**Product of resistivity and mean free path, Drude plasma energy, mean nearest-neighbour distance and bulk modulus of elemental crystals**

The table below lists the product of resistivity and mean free path, Drude plasma energy, mean nearest-neighbour distance and bulk modulus of 6 elemental crystals, all calculated with LAK in VASP 6.6.1.

| crystal | resistivity × mean free path (×10⁻¹⁶ Ω m²) | Drude plasma energy (eV) | mean nearest-neighbour distance (Å) | bulk modulus (GPa) |
|---|---|---|---|---|
| Al (fcc) | 5.5 | 12.3 | 2.82 | 96.31 |
| Ir (fcc) | 3.8 | 10.5 | 2.74 | 323.13 |
| Ru (fcc) | 3.6 | 10.4 | 2.71 | 279.37 |
| Mo (bcc) | 6.9 | 8.1 | 2.77 | 243.91 |
| W (bcc) | 10.0 | 7.1 | 2.76 | 307.32 |
| Cr (bcc) | 6.9 | 6.6 | 2.48 | 261.56 |

The largest product of resistivity and mean free path belongs to W (10.0 ×10⁻¹⁶ Ω m²) and the smallest to Ru (3.6 ×10⁻¹⁶ Ω m²). Sort the crystals by Drude plasma energy, and their products of resistivity and mean free path mostly run the other way. Compare Al with Ru. The Drude plasma energy is higher for Al, 12.3 eV against 10.4 eV, and still the product of resistivity and mean free path of Al is larger: 5.5 ×10⁻¹⁶ Ω m² against 3.6 ×10⁻¹⁶ Ω m². The mean product of resistivity and mean free path reaches 7.9 ×10⁻¹⁶ Ω m² in the 3 crystals that have the bcc structure and 4.3 ×10⁻¹⁶ Ω m² in the remaining crystals.